For 12 films that contain antimony, the table gives the surface energy, mean nearest-neighbour distance, band gap and electron affinity as calculated with r2SCAN using VASP.

| crystal | crystal structure | film | surface energy (J/m²) | mean nearest-neighbour distance (Å) | band gap (eV) | electron affinity (eV) |
|---|---|---|---|---|---|---|
| KCdSb(100) | P4/nmm | 9.6 Å | 0.36 | 3.09 | 0.79 | 2.50 |
| CdSb(010) | Pbca | 8.3 Å | 0.40 | 2.80 | 0.95 | 3.72 |
| In3Sb2As(010) | Imm2 | 13.5 Å | 0.44 | 2.71 | 0.58 | 4.22 |
| GaHgSbTe(11-20) | R3m | 11.1 Å | 0.30 | 2.67 | 0.87 | 4.10 |
| ZrCoSb(110) | half-Heusler | 8.6 Å | 1.85 | 2.51 | 0.18 | 3.87 |
| Ga2InSbAs2(100) | Imm2 | 4.2 Å | 0.44 | 2.48 | 1.54 | 3.70 |
| AlInSbP(11-20) | P3m1 | 6.4 Å | 0.61 | 2.46 | 1.08 | 4.29 |
| LaZnSbO(100) | P4/nmm | 6.3 Å | 0.79 | 2.46 | 0.35 | 2.59 |
| AlInBSb3(010) | Cm | 8.3 Å | 0.50 | 2.43 | 0.51 | 4.33 |
| Al5SbAs3P(010) | Cm | 4.1 Å | 0.65 | 2.37 | 2.27 | 3.62 |
| BSb(110) | zinc blende | 3.7 Å | 1.00 | 2.19 | 0.96 | 4.06 |
| BSbO4(100) | I-4 | 12.0 Å | 1.25 | 1.52 | 2.91 | 3.82 |

At 1.85 J/m², the surface energy of ZrCoSb(110) is the highest in the table. That of GaHgSbTe(11-20), at 0.30 J/m², is the lowest. The mean nearest-neighbour distance mostly falls as the surface energy rises across the table. ZrCoSb(110) runs against this: its surface energy is higher than that of AlInBSb3(010) (1.85 J/m² against 0.50 J/m²), yet its mean nearest-neighbour distance is larger (2.51 Å against 2.43 Å).